### Films that contain nickel: work function and density of states near the Fermi level

The following table gives the calculated work function and density of states near the Fermi level for each of 10 films that contain nickel. All values were obtained with r2SCAN in VASP. It should be mentioned that the crystal structures had been relaxed with LDA before these values were calculated.

```
crystal        crystal structure                    film  work function (eV)  DOS within 0.2 eV of the Fermi level (states/eV per atom)
CoNiSi2(010)              Pmn2_1                  10.3 Å                 5.0                                                       0.65
Ni2SiGe(100)                   –  9 Å, Ge at the surface                 4.7                                                       0.32
LaNiBN(100)               P4/nmm                   7.4 Å                 2.9                                                       0.42
VNi2(001)                   Immm                  11.1 Å                 5.0                                                       1.12
NiCu4(100)                  C2/m                  10.7 Å                 4.6                                                       0.46
CdNiPt2(010)                C2/m                   8.3 Å                 4.7                                                       1.35
LuNi2B2C(100)             I4/mmm                   5.1 Å                 4.3                                                       0.47
NiMo2B2(010)                Immm                   4.5 Å                 5.0                                                       0.27
FeCoNiPt(110)               P4mm                   7.3 Å                 4.9                                                       0.80
NiCu(001)                      –  8 Å, Cu at the surface                 4.7                                                       1.16
```

No consistent connection between the density of states near the Fermi level and the work function can be discerned in these data. For the 3 crystals that contain boron, the mean density of states near the Fermi level amounts to 0.39 states/eV per atom, compared with 0.84 states/eV per atom for the remainder of the table. The density of states near the Fermi level ranges from 0.27 states/eV per atom for NiMo2B2(010) to 1.35 states/eV per atom for CdNiPt2(010).